# Crystals that contain magnesium: mean nearest-neighbour distance, effective hole mass and effective electron mass

For 16 crystals that contain magnesium, the mean nearest-neighbour distance, effective hole mass and effective electron mass were calculated with LDA using the unnamed plane-wave code and are given below. These results do not indicate whether every crystal listed can be made, and some of the crystals exist only on paper.

```
crystal        structure  mean nearest-neighbour distance (Å)  hole mass (mₑ)  electron mass (mₑ)
MgCdHgTe3           Imm2                                2.766           0.144                 0.1
Mg2ZnCd2HgTe6         C2                                2.698           0.195                 0.1
MgZnCdTe3           Imm2                                2.686           0.230                 0.1
MgZn3Cd2Se6         P31m                                2.455           0.261                 0.1
Mg2Zn3CdSe6         P31m                                2.449           0.310                 0.1
MgZn4CdSe6          P3m1                                2.445           0.334                 0.1
Mg2HgSeS2             Cm                                2.453           0.422                 0.2
MgZn3Pb2Se6         P31m                                2.506           0.440                 0.4
Mg2CdHg2Te3S2         Cm                                2.586           0.448                 0.1
Mg6TeSe3S2          P3m1                                2.501           0.472                 0.2
Mg5CdTe6              C2                                2.864           0.472                 0.4
Mg8Te2Se3S3         P3m1                                2.502           0.480                 0.2
Mg3Hg2Te3S2           Cm                                2.574           0.493                 0.1
Mg3Pb5Te6Se2          Cm                                2.862           0.588                 0.2
MgHfAl2O6            R32                                1.887           0.820                 0.5
MgSnO2              P4mm                                2.023           1.598                 0.5
```

The effective hole mass ranges from 0.144 mₑ for MgCdHgTe3 to 1.598 mₑ for MgSnO2. Crystals with a larger effective hole mass tend to have a larger effective electron mass as well.

The tendency is not followed by Mg3Hg2Te3S2 and Mg2HgSeS2. Although the effective hole mass of Mg3Hg2Te3S2 is larger (0.493 mₑ against 0.422 mₑ), its effective electron mass is smaller than that of Mg2HgSeS2 (0.1 mₑ against 0.2 mₑ). Nearly equal effective hole mass (0.440 mₑ for MgZn3Pb2Se6, 0.448 mₑ for Mg2CdHg2Te3S2) does not imply similar effective electron mass here, as the values of 0.4 mₑ and 0.1 mₑ show.